Crystals of three elements: density and mean nearest-neighbour distance

This table contains calculated values of density and mean nearest-neighbour distance for 16 crystals of three elements. The calculations used MACE-MPA-0 and were carried out in MACE.

| crystal | density (g/cm³) | mean nearest-neighbour distance (Å) |
|---|---|---|
| FeNiBi2 (Cmmm) | 10.830 | 2.7535 |
| CdHgO2 (P4/mmm) | 9.937 | 2.4322 |
| Ru2SiGe (Pmc2_1) | 8.714 | 2.4769 |
| ScGa5Co (P4/mmm) | 6.588 | 2.5761 |
| CoNi3Si4 (R3) | 6.526 | 2.3409 |
| Zr2SiN3 (P-3m1) | 6.398 | 2.1423 |
| MoSnO4 (Cmmm) | 6.240 | 2.0529 |
| Cr2FeTe4 (spinel) | 6.125 | 2.6457 |
| La3YO6 (R-3) | 5.621 | 2.3301 |
| ZrTiSe4 (P-4m2) | 5.547 | 2.6358 |
| TiNbO4 (Pc) | 5.489 | 2.0056 |
| SrZr3O6 (P4/mmm) | 5.250 | 2.2491 |
| ReMoS6 (P4/m) | 4.686 | 2.2401 |
| TiCu4S4 (I-42m) | 4.524 | 2.3238 |
| MgZnO2 (Pna2_1) | 4.130 | 1.9861 |
| Li6CoO4 (P4_2/nmc) | 2.662 | 1.9543 |

The data show a tendency for a higher density to go with a larger mean nearest-neighbour distance. Compare CdHgO2 (density 9.937 g/cm³, mean nearest-neighbour distance 2.4322 Å) with Cr2FeTe4 (density 6.125 g/cm³, mean nearest-neighbour distance 2.6457 Å). Here the crystal with the higher density has the smaller mean nearest-neighbour distance.

The comparison of CoNi3Si4 with ZrTiSe4 gives a further deviation. Although the density of CoNi3Si4 is higher (6.526 g/cm³ against 5.547 g/cm³), the mean nearest-neighbour distance of CoNi3Si4 is smaller (2.3409 Å against 2.6358 Å). The density is almost equal for ZrTiSe4 (5.547 g/cm³) and TiNbO4 (5.489 g/cm³). The mean nearest-neighbour distance, however, differs clearly: 2.6358 Å against 2.0056 Å.